### Crystals of four elements and their calculated densities of states near the Fermi level

Listed below are the densities of states near the Fermi level of 7 crystals of four elements, as calculated using PBE+SOC and the SIESTA 5.4.2 code. All structures used here were relaxed beforehand with PBEsol. The mean atomic mass was obtained from the formula and not from the calculations.

```
crystal,structure,DOS within 0.2 eV of the Fermi level (states/eV per atom),mean atomic mass (u)
MgPbAsP,R3m,0.19,84.4
GaInSbP,P3m1,0.14,84.3
BaFeCoAs2,I-4m2,0.55,80.4
Ga3SbAs3P,Pm,0.16,73.3
ZrNbPb2O6,P4/mmm,0.39,69.5
MgGeAsP,R3m,0.33,50.7
SrScB4C4,P4/m,0.12,22.4
```

Among the crystals considered, BaFeCoAs2 has the highest density of states near the Fermi level (0.55 states/eV per atom) and SrScB4C4 the lowest (0.12 states/eV per atom). We find no systematic dependence of the density of states near the Fermi level on the mean atomic mass among these crystals. Separating the 4 crystals that contain phosphorus from the others gives mean values of the density of states near the Fermi level of 0.21 states/eV per atom and 0.35 states/eV per atom, respectively.